Point defects in crystals that contain cobalt: calculated density of states near the Fermi level and maximum atomic spin moment

This table collects calculated density of states near the Fermi level and maximum atomic spin moment for 8 point defects in crystals that contain cobalt, obtained with r2SCAN+rVV10 in the unnamed code. A prior relaxation with r2SCAN provided the crystal structures for these calculations.

<table>
<tr><th>crystal</th><th>crystal structure</th><th>defect</th><th>DOS within 0.4 eV of the Fermi level (states/eV per atom)</th><th>max. spin moment of an atom (μB)</th></tr>
<tr><td>TiCoF6</td><td>Fm-3m</td><td>Co vacancy, cell of 31 atoms</td><td>0.26</td><td>2.98</td></tr>
<tr><td>Al2GaCo3</td><td>P4/mmm</td><td>Pb-doped, cell of 24 atoms</td><td>0.43</td><td>0.69</td></tr>
<tr><td>CoCu2Ag</td><td>P3m1</td><td>11.1% Fe</td><td>0.45</td><td>3.16</td></tr>
<tr><td>Co9Ge4B2</td><td>I-42m</td><td>B vacancy, cell of 29 atoms</td><td>0.65</td><td>1.35</td></tr>
<tr><td>FeCo3</td><td>P4/mmm</td><td>Pt-doped, cell of 32 atoms</td><td>0.75</td><td>2.92</td></tr>
<tr><td>Mn2CoNi9</td><td>P4/mmm</td><td>Mo-doped, cell of 48 atoms</td><td>0.77</td><td>3.71</td></tr>
<tr><td>Co</td><td>hcp</td><td>Sb-doped, cell of 36 atoms</td><td>0.82</td><td>1.87</td></tr>
<tr><td>NbCo4Pt</td><td>F-43m</td><td>Pt vacancy, cell of 23 atoms</td><td>0.89</td><td>1.82</td></tr>
</table>

Of all entries, the Pt vacancy in NbCo4Pt has the highest density of states near the Fermi level, 0.89 states/eV per atom, and the Co vacancy in TiCoF6 the lowest, 0.26 states/eV per atom. Sorting by density of states near the Fermi level gives no clear order in maximum atomic spin moment.